**Maximum zone-centre phonon frequency without LO shift, mean nearest-neighbour distance, electronic permittivity and minimum direct gap across crystals of space group Pnma**

Each row is one of 11 crystals of space group Pnma, with its calculated maximum zone-centre phonon frequency without LO shift, mean nearest-neighbour distance, electronic permittivity and minimum direct gap. The method was PBEsol, and the program was the unnamed code.

| crystal | max. phonon at Γ, no LO shift (cm⁻¹) | mean nearest-neighbour distance (Å) | electronic relative permittivity | minimum direct gap (eV) |
|---|---|---|---|---|
| BaF2 | 335.4 | 2.61 | 2.6 | 7.057 |
| NaMgF3 | 485.0 | 2.05 | 2.0 | 6.863 |
| BaBr2 | 133.0 | 3.24 | 3.9 | 4.112 |
| GeF2 | 509.9 | 1.96 | 3.2 | 3.955 |
| PbBr2 | 145.1 | 2.97 | 6.3 | 3.185 |
| BaI2 | 109.4 | 3.47 | 4.6 | 3.145 |
| La3NbO7 | 815.0 | 2.15 | 5.0 | 2.991 |
| Lu3NbO7 | 898.1 | 2.06 | 5.0 | 2.850 |
| LuTa3O9 | 893.8 | 1.99 | 5.6 | 2.774 |
| LaYSe3 | 209.8 | 2.82 | 8.4 | 1.669 |
| LaLuSe3 | 206.2 | 2.78 | 8.7 | 1.651 |

Minimum direct gap and electronic permittivity run in opposite directions, as a rule. A larger minimum direct gap mostly comes with a lower electronic permittivity. One exception is PbBr2. Its minimum direct gap is larger than that of Lu3NbO7, 3.185 eV against 2.850 eV. Yet its electronic permittivity is higher, 6.3 against 5.0. The 3 crystals that contain fluorine have a mean electronic permittivity of 2.6. The others average 5.9. The electronic permittivity ranges from 2.0 for NaMgF3 to 8.7 for LaLuSe3.